# Table of Fermi velocity and density of states near the Fermi level for crystals that contain gallium

The 8 crystals that contain gallium in the table are listed with their Fermi velocity and density of states near the Fermi level. These were obtained from calculations with PBEsol in FLEUR MaX-R8.1. Mean atomic masses are obtained from the formulas, independently of any calculation.

```
crystal   structure  mean Fermi velocity (×10⁵ m/s)  DOS within 0.2 eV of the Fermi level (states/eV per atom)  mean atomic mass (u)
LiGa2Ni     Heusler                            9.57                                                       0.25                  51.3
GaTlAs2      P4/mmm                            8.73                                                       0.39                 106.0
TiGa2Ag      P4/mmm                            4.88                                                       0.44                  73.8
ScTaGa2        Pmmm                            4.22                                                       0.62                  91.3
ScVGa2         Pmmm                            2.96                                                       0.74                  58.8
Sr3Ga         Fm-3m                            3.39                                                       0.81                  83.1
GaRu3        I4/mmm                            3.51                                                       1.17                  93.2
Ce3Ga    Cu3Au type                            1.33                                                       3.14                 122.5
```

The density of states near the Fermi level ranges from 0.25 states/eV per atom for LiGa2Ni to 3.14 states/eV per atom for Ce3Ga. In most cases, a crystal whose density of states near the Fermi level is higher has a lower Fermi velocity. Compare GaRu3 with ScVGa2: the density of states near the Fermi level is 1.17 states/eV per atom and 0.74 states/eV per atom, so GaRu3 has the higher density of states near the Fermi level. The Fermi velocity of GaRu3 (3.51 ×10⁵ m/s) is nevertheless higher than that of ScVGa2 (2.96 ×10⁵ m/s).